The lattice parameter a, elastic constant C12, formation energy and band gap given here for 6 crystals of space group P-43m come from PW91 calculations in SIESTA.

| crystal | a (Å) | C12 (GPa) | formation energy (eV/atom) | band gap (eV) |
|---|---|---|---|---|
| Na3LiBr4 | 6.4686 | 13.15 | -1.686 | 4.4 |
| Na3CuCl4 | 5.9809 | 25.06 | -1.629 | 2.0 |
| Na3CuBr4 | 6.3199 | 21.11 | -1.445 | 1.9 |
| Na3LiI4 | 7.0029 | 10.62 | -1.425 | 4.0 |
| Na3CuI4 | 6.8058 | 17.11 | -1.213 | 2.4 |
| Si3Ge5 | 5.6716 | 45.10 | 0.025 | 0.3 |

Si3Ge5 has the highest elastic constant C12 in the table (45.10 GPa), Na3LiI4 the lowest elastic constant C12 (10.62 GPa). As a rule, the lattice parameter a is smaller where the elastic constant C12 is higher. Na3CuI4 is an exception: its elastic constant C12 is higher than that of Na3LiBr4 (17.11 GPa against 13.15 GPa), yet its lattice parameter a is larger (6.8058 Å against 6.4686 Å). Down the group, the elastic constant C12 decreases step by step: Na3CuCl4 25.06 GPa, Na3CuBr4 21.11 GPa, Na3CuI4 17.11 GPa.

Band gaps calculated with PW91 are usually smaller than measured ones.